Point defects in crystals that contain molybdenum, with maximum gap near the Fermi level, change in volume per atom and distance to the site's neighbours

For each of 8 point defects in crystals that contain molybdenum, maximum gap near the Fermi level, change in volume per atom and distance to the site's neighbours are given. These were obtained with GFN1-xTB, run in tblite.

| crystal | crystal structure | defect | max. gap near the Fermi level (eV) | change in volume (%) | mean distance to neighbours (Å) |
|---|---|---|---|---|---|
| Mo4Se7S | P3m1 | As-doped, cell of 36 atoms | 0.4 | −2.4 | 2.61 |
| WMoSe4 | P-3m1 | P-doped, cell of 36 atoms | 0.4 | −1.3 | 2.46 |
| WMoS4 | P-6m2 | As-doped, cell of 24 atoms | 0.4 | −2.6 | 2.54 |
| MoSe2 | P6_3/mmc | As-doped, cell of 24 atoms | 0.5 | −3.8 | 2.62 |
| MoS2 | P6_3/mmc | As-doped, +3.6% biaxial strain in the (0001) plane, cell of 24 atoms | 0.7 | −1.3 | 2.60 |
| MoSeS | P-3m1 | Sb-doped, cell of 24 atoms | 0.7 | −3.5 | 2.86 |
| WMo2Se3S3 | Cm | 16.7% P | 0.8 | −1.8 | 2.47 |
| WMoSe2S2 | P3m1 | P-doped, cell of 48 atoms | 1.1 | −0.7 | 2.50 |

Where the distance to the site's neighbours is larger, the change in volume per atom is usually smaller. The trend is not followed by As-doped MoS2 and WMo2Se3S3 with 16.7% P. The distance to the site's neighbours of As-doped MoS2 is larger (2.60 Å, against 2.47 Å for WMo2Se3S3 with 16.7% P), while the change in volume per atom of As-doped MoS2, at −1.3 %, is larger than the −1.8 % of WMo2Se3S3 with 16.7% P. For As-doped Mo4Se7S and As-doped MoSe2, the distance to the site's neighbours is nearly identical (2.61 Å, 2.62 Å), while the change in volume per atom is clearly different (−2.4 %, −3.8 %). At −0.7 %, the change in volume per atom of P-doped WMoSe2S2 is the largest in the table. The smallest is that of As-doped MoSe2, at −3.8 %.